Crystals of two elements: band gap, mean nearest-neighbour distance and density

The table below lists band gap, mean nearest-neighbour distance and density for 8 crystals of two elements, calculated with PBEsol+D3(BJ) in GPAW. The mean atomic mass is fixed by the formula and is not an output of the calculations.

| crystal | structure | mean atomic mass (u) | band gap (eV) | mean nearest-neighbour distance (Å) | density (g/cm³) |
|---|---|---|---|---|---|
| NaC | I4_1/acd | 18 | 3.22 | 1.9043 | 1.733 |
| Ga2O3 | R-3c | 37 | 2.57 | 1.9533 | 6.311 |
| MgB2 | P6/mmm | 15 | 0.00 | 1.9916 | 2.760 |
| SiC | NiAs type | 20 | 0.00 | 2.0190 | 4.046 |
| GaSe | P-6m2 | 74 | 0.80 | 2.4385 | 5.340 |
| Cu3Au | Cu3Au type | 97 | 0.00 | 2.5999 | 12.948 |
| InSb | wurtzite | 118 | 0.00 | 2.7817 | 5.915 |
| Sb2Se3 | R-3m | 96 | 0.00 | 2.8044 | 6.449 |

On the whole, the density rises with the mean atomic mass: where the mean atomic mass is higher, the density is mostly higher too. Compare InSb and Sb2Se3: mean atomic mass 118 u and 96 u, density 5.915 g/cm³ and 6.449 g/cm³. Here the crystal with the higher mean atomic mass has the lower density, against the trend. Although InSb has heavier atoms than Sb2Se3, its density is lower. This comes entirely from the volume per atom, which is 33.21 Å³ for InSb and 24.74 Å³ for Sb2Se3. Density is mean atomic mass divided by that volume, so the extra room more than offsets the extra mass. The highest density in the table belongs to Cu3Au (12.948 g/cm³), the lowest to NaC (1.733 g/cm³). Although Cu3Au and Sb2Se3 share nearly the same mean atomic mass (97 u, 96 u), they differ clearly in density (12.948 g/cm³, 6.449 g/cm³). As is usual for PBEsol+D3(BJ), the calculated band gaps are likely to be smaller than measured ones.